Below are the mean nearest-neighbour distance and maximum zone-centre phonon frequency without LO shift of 6 crystals of four elements. The values are results of PET-MAD-S 1.6 calculations carried out with UPET. The mean atomic mass given in the table is obtained from the formula, not from the calculations.

| crystal | structure | mean nearest-neighbour distance (Å) | max. phonon at Γ, no LO shift (cm⁻¹) | mean atomic mass (u) |
|---|---|---|---|---|
| Hg2PbSeS2 | P3m1 | 2.643 | 265.28 | 125.2 |
| Ag2GePbSe4 | I-4 | 2.529 | 246.50 | 101.4 |
| Al2Ga3SbAs4 | R3m | 2.475 | 372.38 | 68.5 |
| GaInAsP | R3m | 2.434 | 318.88 | 72.6 |
| ZrWMo4N6 | P3m1 | 2.174 | 570.36 | 61.9 |
| Ta2NbVO10 | Amm2 | 1.811 | 1014.44 | 47.6 |

- The mean atomic mass and the maximum zone-centre phonon frequency without LO shift tend to change in opposite directions: crystals with a higher mean atomic mass mostly have a lower maximum zone-centre phonon frequency without LO shift.
- One exception is Hg2PbSeS2. Its mean atomic mass is higher than that of Ag2GePbSe4 (125.2 u against 101.4 u), but its maximum zone-centre phonon frequency without LO shift, 265.28 cm⁻¹, is higher than that of Ag2GePbSe4, 246.50 cm⁻¹.
- With 1014.44 cm⁻¹, Ta2NbVO10 has the highest maximum zone-centre phonon frequency without LO shift in the table, while Ag2GePbSe4 has the lowest, 246.50 cm⁻¹.